Calculated mean nearest-neighbour distance and surface energy for films with (11-20) faces

Below are the calculated mean nearest-neighbour distance and surface energy of 9 films with (11-20) faces. The calculations used rigid-ion Morse as implemented in LAMMPS.

| crystal | crystal structure | film | mean nearest-neighbour distance (Å) | surface energy (J/m²) |
|---|---|---|---|---|
| MgO(11-20) | P6_3/mmc | 5.2 Å | 2.005 | 1.169 |
| MgZnO2(11-20) | P3m1 | 6.5 Å | 1.934 | 1.269 |
| MgTiO3(11-20) | R-3 | 7.6 Å | 1.883 | 1.747 |
| MgSnO3(11-20) | R-3 | 8.0 Å | 1.983 | 1.916 |
| AlCuO2(11-20) | P6_3/mmc | 7.1 Å | 1.815 | 1.489 |
| ZnGeO3(11-20) | R-3 | 10.0 Å | 1.837 | 1.889 |
| MgZrO3(11-20) | R3c | 10.7 Å | 2.028 | 2.220 |
| LiAlO2(11-20) | R-3m | 7.1 Å | 1.854 | 2.666 |
| CuScO2(11-20) | P6_3/mmc | 4.9 Å | 1.914 | 1.206 |

The surface energy ranges from 1.169 J/m² for MgO(11-20) to 2.666 J/m² for LiAlO2(11-20). No clear connection between surface energy and mean nearest-neighbour distance can be seen among these crystals.